# Calculated shear modulus, density, longitudinal speed of sound and mean nearest-neighbour distance for crystals of space group P6_3mc

We calculated the shear modulus, density, longitudinal speed of sound and mean nearest-neighbour distance of 9 crystals of space group P6_3mc with SevenNet-l3i5, using SevenNet 0.13.0. The results are collected in the table.

| crystal | shear modulus (GPa) | density (g/cm³) | longitudinal speed of sound (km/s) | mean nearest-neighbour distance (Å) |
|---|---|---|---|---|
| Ga2InN3 | 71.78 | 6.23 | 6.3 | 1.993 |
| ScCdGe | 19.03 | 6.22 | 3.9 | 2.770 |
| SiSnC2 | 90.72 | 5.36 | 7.2 | 1.970 |
| MoSiC2 | 64.02 | 5.33 | 8.2 | 1.917 |
| ZrSiC2 | 44.71 | 4.30 | 6.9 | 1.994 |
| Ga2InP3 | 34.54 | 4.22 | 5.1 | 2.423 |
| MgZnSe2 | 16.99 | 4.05 | 4.2 | 2.514 |
| TiSiC2 | 56.19 | 3.49 | 8.3 | 1.922 |
| Sr2Li2AlSn | 13.44 | 3.27 | 3.6 | 3.115 |

There was a general trend in the table for the mean nearest-neighbour distance to be smaller when the shear modulus was higher. Comparing Ga2InN3 with TiSiC2 gave an exception. Ga2InN3 had a higher shear modulus, 71.78 GPa against 56.19 GPa, and still a mean nearest-neighbour distance that was larger, 1.993 Å against 1.922 Å.

Taking only the 4 crystals that contain silicon gave a mean shear modulus of 63.91 GPa. The other crystals averaged 31.16 GPa. SiSnC2 came out with the highest shear modulus, 90.72 GPa, while Sr2Li2AlSn had the lowest shear modulus, 13.44 GPa.